The formation energy, maximum zone-centre phonon frequency without LO shift and volume per atom of 11 crystals of space group Imm2 were calculated with PET-OMat-S by means of UPET 0.3.1. The values are reported in the table below.

```
crystal      formation energy (eV/atom)  max. phonon at Γ, no LO shift (cm⁻¹)  volume per atom (Å³)
ZnCd2Hg2Te5                      -0.333                                   165                  35.1
HgPb2Te3                         -0.260                                   122                  34.8
In3Sb2As                         -0.146                                   196                  34.1
KLaAs                            -0.569                                   174                  32.0
Sc2GeTe3Se                       -0.886                                   226                  28.2
Ga7Sb4P3                         -0.199                                   321                  25.9
Mg2Cd3SeS4                       -0.837                                   294                  20.3
VZn2Ge2                           0.119                                   271                  17.3
ZrHf2CN2                         -1.583                                   594                  12.1
As3N5                             0.699                                   918                  11.8
TiTa2W2C5                        -0.371                                   653                  10.7
```

The maximum zone-centre phonon frequency without LO shift and the volume per atom are broadly related in the opposite sense, a higher maximum zone-centre phonon frequency without LO shift usually going with a smaller volume per atom. Comparison of Ga7Sb4P3 with VZn2Ge2 shows a departure from this pattern. The maximum zone-centre phonon frequency without LO shift of Ga7Sb4P3 is higher (321 cm⁻¹ compared with 271 cm⁻¹), whereas its volume per atom is larger (25.9 Å³ compared with 17.3 Å³). Averaged over the 3 crystals that contain tellurium, the maximum zone-centre phonon frequency without LO shift amounts to 171 cm⁻¹. For the rest of the table the corresponding mean is 428 cm⁻¹. At one end of the range lies As3N5, with a maximum zone-centre phonon frequency without LO shift of 918 cm⁻¹, and at the other end lies HgPb2Te3, with a maximum zone-centre phonon frequency without LO shift of 122 cm⁻¹.